I calculated the lattice parameter a and band gap of 6 crystals of space group P4/nmm that contain tellurium with r2SCAN, using GPAW, and collected the results in the table below. Note on the mean atomic mass: it is derived from the formula, not from the calculations.

```
crystal  a (Å)  band gap (eV)  mean atomic mass (u)
KLiTe    4.832           3.11                    58
KNaTe    5.034           2.61                    63
KCuTe    4.591           1.02                    77
CsNaTe   5.332           2.59                    94
Cd2TeSe  4.166           0.00                   108
Pb2TeS   4.444           0.50                   144
```

Of all the crystals here, CsNaTe has the largest lattice parameter a (5.332 Å) and Cd2TeSe the smallest lattice parameter a (4.166 Å). On the whole, a larger lattice parameter a goes with a larger band gap in this table. This does not hold for CsNaTe and KLiTe: CsNaTe has the larger lattice parameter a of the two, 5.332 Å against 4.832 Å, and still the smaller band gap, 2.59 eV against 3.11 eV.